Distance to the site's neighbours, maximum gap near the Fermi level and change in volume per atom of point defects in crystals that contain arsenic: Calculated Values

This table covers 8 point defects in crystals that contain arsenic. Their distance to the site's neighbours, maximum gap near the Fermi level and change in volume per atom come from PBE+D3(BJ) calculations run in GPAW 26.7.0.

\begin{tabular}{lrrrrr}
\hline
crystal & crystal structure & defect & mean distance to neighbours (Å) & max. gap near the Fermi level (eV) & change in volume (\%) \\
\hline
TiAsCl & P3m1 & Sc-doped, −1\% biaxial strain in the (0001) plane, cell of 27 atoms & 2.58 & 0.21 & 1.1 \\
As4P3Cl3 & Pc & S-doped, cell of 40 atoms & 2.52 & 0.43 & -0.1 \\
As2Se3 & C2/m & S-doped, cell of 30 atoms & 2.51 & 0.59 & -0.6 \\
As2S3 & C2/m & Si-doped, cell of 30 atoms & 2.34 & 0.81 & -0.9 \\
Al2AsP & P-4m2 & S-doped, cell of 32 atoms & 2.43 & 1.10 & -1.3 \\
SbAsF6 & Pm & Ge-doped, cell of 32 atoms & 1.81 & 2.86 & -1.6 \\
AlAsSe2S2 & P-4 & Ge-doped, cell of 24 atoms & 2.32 & 1.06 & -2.0 \\
Al3Sb2As & P3m1 & 25\% Si & 2.49 & 0.24 & -4.2 \\
\hline
\end{tabular}

Sc-doped TiAsCl has the largest change in volume per atom, 1.1 %, while Al3Sb2As with 25% Si has the smallest, -4.2 %. Where the change in volume per atom is larger, the distance to the site's neighbours is usually larger too. Si-doped As2S3 and Al3Sb2As with 25% Si run against this tendency: Si-doped As2S3 has the larger change in volume per atom (-0.9 % against -4.2 %), yet its distance to the site's neighbours is smaller, 2.34 Å against 2.49 Å.